Here we give the volume per atom and effective electron mass of 10 crystals that contain oxygen. The values come from HSE06 calculations in the unnamed code.

| crystal | structure | volume per atom (Å³) | electron mass (mₑ) |
|---|---|---|---|
| SrPbO3 | I4/mcm | 14.6 | 0.2 |
| SrTiO3 | R3m | 11.9 | 0.7 |
| ScGaB2O6 | R-3 | 9.3 | 1.6 |
| La2ScInO6 | P2_1/c | 13.6 | 0.5 |
| Bi2SeO2 | I4/mmm | 18.4 | 0.2 |
| LuScB2O6 | R-3 | 10.7 | 1.6 |
| BaTiAl2O6 | R32 | 10.8 | 0.9 |
| BaSnO3 | cubic perovskite | 14.0 | 0.2 |
| BaCaTi2O6 | Pmm2 | 12.2 | 0.7 |
| BaTi2PbO6 | Pmm2 | 12.7 | 0.8 |

Group the crystals that contain scandium. There are 3 of them, with a mean effective electron mass of 1.2 mₑ. The others average 0.5 mₑ. Crystals with a larger effective electron mass mostly have a smaller volume per atom. There are exceptions. SrTiO3 and BaTi2PbO6 are a counterexample. With 0.8 mₑ against 0.7 mₑ, BaTi2PbO6 has the larger effective electron mass. But its volume per atom is larger: 12.7 Å³, against 11.9 Å³ for SrTiO3.